## Mean nearest-neighbour distance, density of states near the Fermi level and density across crystals of three elements

The table lists 15 crystals of three elements with their mean nearest-neighbour distance, density of states near the Fermi level and density. I calculated all values with LDA in GPAW.

\begin{tabular}{lrrrr}
\hline
crystal & structure & mean nearest-neighbour distance (Å) & DOS within 0.2 eV of the Fermi level (states/eV per atom) & density (g/cm³) \\
\hline
TiTaW2 & Pmmm & 2.7172 & 1.15 & 15.822 \\
W2MoN3 & P-6m2 & 2.1403 & 0.53 & 14.277 \\
InAuPd2 & Heusler & 2.7458 & 0.37 & 13.667 \\
ZrCdAg2 & Heusler & 2.8466 & 0.36 & 9.804 \\
ReSeS & P6\_3mc & 2.4112 & 0.69 & 9.385 \\
ZrPtSe4 & P-3m1 & 2.5724 & 0.19 & 7.788 \\
NbCoSi & P-62m & 2.4070 & 0.84 & 7.757 \\
Al3NiRu2 & P-3m1 & 2.4972 & 0.23 & 7.631 \\
YAlAg2 & Heusler & 2.8859 & 0.36 & 7.440 \\
CaPd2Ge2 & I4/mmm & 2.6147 & 0.52 & 7.421 \\
Zr5Te2Se2 & C2/m & 2.7606 & 0.59 & 7.287 \\
SrPd2P2 & I4/mmm & 2.5045 & 0.36 & 7.165 \\
YTiSn & P4/nmm & 2.9088 & 1.10 & 6.295 \\
YTiGa & P4/nmm & 2.7873 & 1.25 & 5.649 \\
Na3InO2 & Pmmm & 2.2180 & 0.23 & 3.695 \\
\hline
\end{tabular}

The mean nearest-neighbour distance does not follow the density in any clear way here. The highest density in the table belongs to TiTaW2, at 15.822 g/cm³, and the lowest to Na3InO2, at 3.695 g/cm³. LDA tends to underestimate volumes slightly. The densities here are correspondingly slightly too high.